This entry covers 9 crystals that contain strontium. Their band gaps come from HSE06 calculations run in VASP. All calculations start from structures that had already been relaxed with r2SCAN. Unlike the other columns, the mean atomic mass is not computed but simply read off from the formula.

| crystal | mean atomic mass (u) | band gap (eV) |
|---|---|---|
| Sr2HfTiO6 (Pmm2) | 49.76 | 3.78 |
| NaSrP (half-Heusler) | 47.19 | 2.32 |
| BaSr2Hf3O9 (P4/mmm) | 66.14 | 5.21 |
| Sr2ZrTiO6 (I4/m) | 41.03 | 4.13 |
| Sr2PtGe3 (P6/mmm) | 98.04 | 0.00 |
| Sr2BiSb2P (Imma) | 109.79 | 0.00 |
| SrCuTeF (P4/nmm) | 74.44 | 2.57 |
| Sr6BiSbN2 (Fm-3m) | 88.45 | 0.96 |
| SrSnO3 (P6_3mc) | 50.87 | 4.05 |

For the 4 crystals that contain oxygen, the mean band gap is 4.29 eV, while the other crystals average 1.17 eV. Crystals with a larger band gap mostly have a lower mean atomic mass. BaSr2Hf3O9 and NaSrP go against this: BaSr2Hf3O9 has a band gap of 5.21 eV and NaSrP one of 2.32 eV, but the mean atomic mass is 66.14 u for BaSr2Hf3O9 and 47.19 u for NaSrP, so that of BaSr2Hf3O9 is higher.

Calculations of this type leave open whether every one of these crystals can be made, and some have only ever existed on paper.